# Computed band gaps for crystals that contain oxygen

For 12 crystals that contain oxygen we calculated the band gaps with G0W0@PBEsol, using VASP. The results are collected in the table below. Before these calculations, all structures had been relaxed with PBE. The mean atomic mass in the table is not a calculated result. It follows directly from the formula.

| crystal | band gap (eV) | mean atomic mass (u) |
|---|---|---|
| PtO2 (Pnnm) | 1.06 | 75.7 |
| Ag2CO3 (P2_1/m) | 1.80 | 46.0 |
| HfTiAlCuO6 (R3) | 2.08 | 41.3 |
| MgZnO2 (R3m) | 3.25 | 30.4 |
| Ti2N2O (Cmc2_1) | 3.47 | 27.9 |
| HfTiPb2O6 (Pmm2) | 3.71 | 73.7 |
| Ba2TiSnO6 (Fm-3m) | 4.32 | 53.7 |
| Li2O (Pn-3m) | 4.44 | 10.0 |
| Si2SnO6 (C2) | 6.00 | 30.1 |
| Al2O3 (Pnnm) | 6.16 | 20.4 |
| Ti2GeO6 (C222) | 6.20 | 29.4 |
| BeO (wurtzite) | 10.14 | 12.5 |

Of the crystals listed, BeO has the largest band gap (10.14 eV) and PtO2 has the smallest band gap (1.06 eV). Sorting by band gap and by mean atomic mass gives broadly opposite orders, since crystals with a larger band gap tend to have a lower mean atomic mass. When HfTiPb2O6 and HfTiAlCuO6 are compared, the tendency is reversed: HfTiPb2O6 has the larger band gap, 3.71 eV against 2.08 eV, yet its mean atomic mass is higher, 73.7 u against 41.3 u.